The density, band gap and volume per atom of crystals of four elements from calculation

Collected below are the density, band gap and volume per atom of 14 crystals of four elements, obtained from r2SCAN calculations carried out with the unnamed code. The column for mean atomic mass stands apart from the others, being derived from the formula rather than calculated.

| crystal | structure | density (g/cm³) | band gap (eV) | volume per atom (Å³) | mean atomic mass (u) |
|---|---|---|---|---|---|
| ZrHfNb2N4 | Cmmm | 9.4 | 0.000 | 11.276 | 63.9 |
| Fe2SnPbO6 | P4/mmm | 7.8 | 0.000 | 11.368 | 53.4 |
| NbMoSiC | P3m1 | 7.2 | 0.000 | 13.196 | 57.2 |
| RbPH2O4 | Fdd2 | 2.8 | 6.031 | 13.299 | 22.8 |
| Sr2ZrPbO6 | I4/m | 6.6 | 2.887 | 14.292 | 57.0 |
| Ba2LaTaO6 | P4/mmm | 6.9 | 0.000 | 16.718 | 69.1 |
| Hf3Si4GeO16 | P1 | 3.9 | 5.322 | 17.135 | 40.7 |
| InAgAuPd | P3m1 | 10.6 | 0.000 | 20.553 | 131.5 |
| Zn2Pb2SeS3 | P3m1 | 5.5 | 0.926 | 26.999 | 90.0 |
| Zn5Cd2Te6S | R3m | 5.5 | 0.667 | 29.043 | 96.4 |
| Sc2Ag2TeSe3 | Fmm2 | 4.8 | 1.561 | 29.052 | 83.8 |
| K3PSe2S2 | Fmm2 | 2.6 | 2.540 | 29.506 | 46.3 |
| InGeSbTe4 | I-4m2 | 6.2 | 0.000 | 31.163 | 117.1 |
| CsK3I2Cl2 | I4/mmm | 2.8 | 4.889 | 42.046 | 71.9 |

Crystals with a higher density tend to have a smaller band gap. Counter to this trend, the density of Hf3Si4GeO16 (3.9 g/cm³) is higher than that of K3PSe2S2 (2.6 g/cm³), and yet the band gap of Hf3Si4GeO16 (5.322 eV) is larger than that of K3PSe2S2 (2.540 eV).